Linear thermal expansion coefficient at 300 K and mean nearest-neighbour distance were calculated for 8 crystals that contain silver with PBEsol in Quantum ESPRESSO and are collected below.

| crystal | structure | linear thermal expansion at 300 K (×10⁻⁶/K) | mean nearest-neighbour distance (Å) |
|---|---|---|---|
| TlAgTe | Pnma | 22 | 2.9441 |
| YAlAg2 | Heusler | 16 | 2.9174 |
| Mg3CdAg4 | Im-3m | 20 | 2.8467 |
| MgAg | CsCl type | 20 | 2.8423 |
| Mg2AgAu | P4/mmm | 20 | 2.8275 |
| AlAg | R-3m | 18 | 2.7680 |
| NaAg3Cl4 | Pm-3m | 31 | 2.7362 |
| LiAlAg2 | Heusler | 19 | 2.7008 |

Checked mean nearest-neighbour distance against linear thermal expansion coefficient at 300 K: no clear connection in these data. Range of linear thermal expansion coefficient at 300 K: from 16 ×10⁻⁶/K for YAlAg2 to 31 ×10⁻⁶/K for NaAg3Cl4.